### On the density of states near the Fermi level and mean nearest-neighbour distance of films that contain oxygen

What follows is a table of 13 films that contain oxygen together with their density of states near the Fermi level and mean nearest-neighbour distance. The values are not measured but calculated, using PBE as implemented in SIESTA 5.4.2.

| crystal | crystal structure | film | DOS within 0.2 eV of the Fermi level (states/eV per atom) | mean nearest-neighbour distance (Å) |
|---|---|---|---|---|
| LiNiSO(11-20) | R3m | 4.6 Å | 0.689 | 1.966 |
| PtIrO4(010) | Cmmm | 12.9 Å | 0.599 | 1.983 |
| Ta2Se2O3(010) | – | 13 Å, Se at the surface | 0.356 | 2.125 |
| CuO(101) | P4_2/mmc | 7.6 Å | 0.698 | 1.890 |
| NiO(110) | – | 9 Å, Ni at the surface | 0.891 | 1.983 |
| CdNi2O3(110) | – | 9 Å, Cd at the surface | 0.693 | 1.990 |
| Ba2PdO3(100) | – | 10 Å, Ba at the surface | 0.276 | 2.214 |
| Ru5Se2O8(100) | – | 11 Å, Se at the surface | 0.535 | 2.014 |
| BaSrCuO3(010) | Imm2 | 6.0 Å | 0.441 | 2.174 |
| Ba6Ca4Pd5O15(100) | – | 10 Å, Ca at the surface | 0.309 | 2.195 |
| SrCu2O3(100) | Cmmm | 4.0 Å | 0.597 | 1.975 |
| RhO2(001) | rutile | 7.7 Å | 0.895 | 1.921 |
| Sn2SeO3(010) | – | 12 Å, Se at the surface | 0.093 | 2.139 |

The highest density of states near the Fermi level in the table belongs to RhO2(001) and the lowest to Sn2SeO3(010), the two values being 0.895 states/eV per atom and 0.093 states/eV per atom. The density of states near the Fermi level broadly moves against the mean nearest-neighbour distance, so that crystals whose mean nearest-neighbour distance is larger tend to have a density of states near the Fermi level that is lower. The tendency does not hold everywhere. Compared with SrCu2O3(100), CdNi2O3(110) has the larger mean nearest-neighbour distance (1.990 Å against 1.975 Å) but a density of states near the Fermi level that is higher, 0.693 states/eV per atom against 0.597 states/eV per atom. Grouping the crystals shows a mean density of states near the Fermi level of 0.328 states/eV per atom for the 3 that contain selenium, set against 0.609 states/eV per atom for all the others.